We calculated band gap and effective hole mass for 8 crystals of space group Amm2 with r2SCAN, using the unnamed code, and put the results in the table below. The structures themselves were relaxed beforehand with PBEsol. Just to be clear, the mean atomic mass comes from the formula, not from the calculations.

| crystal | mean atomic mass (u) | band gap (eV) | hole mass (mₑ) |
|---|---|---|---|
| KScZr2O6 | 36 | 3.98 | 1.79 |
| MoPbO5 | 55 | 0.36 | 1.78 |
| MgHfTiO5 | 41 | 3.51 | 3.05 |
| ZrHf3Se8 | 105 | 0.53 | 0.30 |
| GaTlTeSe | 120 | 0.71 | 0.49 |
| ZrTiPb2O6 | 65 | 2.63 | 0.58 |
| RbZr2FeO6 | 42 | 1.41 | 1.85 |
| KScTi2O6 | 28 | 2.87 | 1.60 |

Mean atomic mass and band gap mostly pull in opposite directions in this table. GaTlTeSe and MoPbO5 don't follow the trend. The mean atomic mass of GaTlTeSe is 120 u, that of MoPbO5 55 u, yet GaTlTeSe has the larger band gap: 0.71 eV against 0.36 eV.